The band gaps given here for 18 crystals that contain oxygen come from WC calculations in GPAW. The crystal structures were relaxed beforehand with PBEsol. The mean atomic mass is not calculated but follows from the formula.

| crystal | band gap (eV) | mean atomic mass (u) |
|---|---|---|
| VAgSeO (Pmm2) | 0.00 | 63.45 |
| Mg3CoSi2O8 (Pmc2_1) | 0.00 | 22.57 |
| MgZn2CdO4 (Amm2) | 0.63 | 41.43 |
| ZnO (P6_3mc) | 0.63 | 40.69 |
| TiNiO3 (R3c) | 1.04 | 30.91 |
| Sr4As2O (I4/mmm) | 1.11 | 73.76 |
| Ta2NbVO10 (Cm) | 1.20 | 47.55 |
| MgCdSn2O6 (R3) | 1.71 | 47.01 |
| LaCd2SbO6 (R-3) | 1.86 | 58.15 |
| SiO2 (fluorite) | 1.92 | 20.03 |
| PbAs2O6 (P-31m) | 2.28 | 50.34 |
| Ba2HfPbO6 (Fm-3m) | 2.39 | 75.63 |
| TiO2 (Pbcn) | 2.64 | 26.62 |
| SO2 (P4_12_12) | 2.71 | 21.35 |
| MgGeO3 (C2/m) | 2.83 | 28.99 |
| LiNO3 (R-3c) | 3.07 | 13.79 |
| LuAlGa2O6 (R3) | 3.12 | 43.74 |
| HfO2 (fluorite) | 3.67 | 70.16 |

The band gap of LiNO3 (3.07 eV) nearly matches that of LuAlGa2O6 (3.12 eV), while the mean atomic mass differs clearly, 13.79 u against 43.74 u. Across these crystals, band gap and mean atomic mass vary without a clear connection.